## Calculated maximum atomic spin moments of crystals of three elements

In this section we turn to 15 crystals of three elements, whose maximum atomic spin moments were calculated with LDA (VWN) using FLEUR and are set out in the table below. It should be said that the structures were not relaxed in these calculations but had been relaxed beforehand with PBEsol. The mean atomic mass in the table is not a result of the calculations but follows directly from the chemical formula.

```
crystal                   max. spin moment of an atom (μB)  mean atomic mass (u)
AlCoIr2 (P3m1)                                        0.87                117.59
Fe2Ni3Pt3 (P4mm)                                      2.94                109.13
Co2NiRh3 (R32)                                        1.79                 80.88
Hf3VN4 (Pm-3m)                                        1.17                 80.31
CeCoSi (P4/nmm)                                       0.00                 75.71
Mn3Cu3Sn2 (P4mm)                                      2.59                 74.11
Co2NiCu (I4/mmm)                                      1.61                 60.03
CoNi2Cu (F-43m)                                       1.62                 59.97
Nd2CuO4 (I4/mmm)                                      2.84                 59.43
Pr2CuO4 (I4/mmm)                                      1.73                 58.48
MnCoNi2 (Pmmm)                                        2.60                 57.81
CdCoO2 (R-3m)                                         2.55                 50.84
Mn3NiN (Pm-3m)                                        0.00                 47.50
MgTi2O4 (spinel)                                      0.00                 26.29
KCrH3 (cubic perovskite)                              3.58                 18.82
```

In this table the mean atomic mass does not follow the maximum atomic spin moment in any evident manner.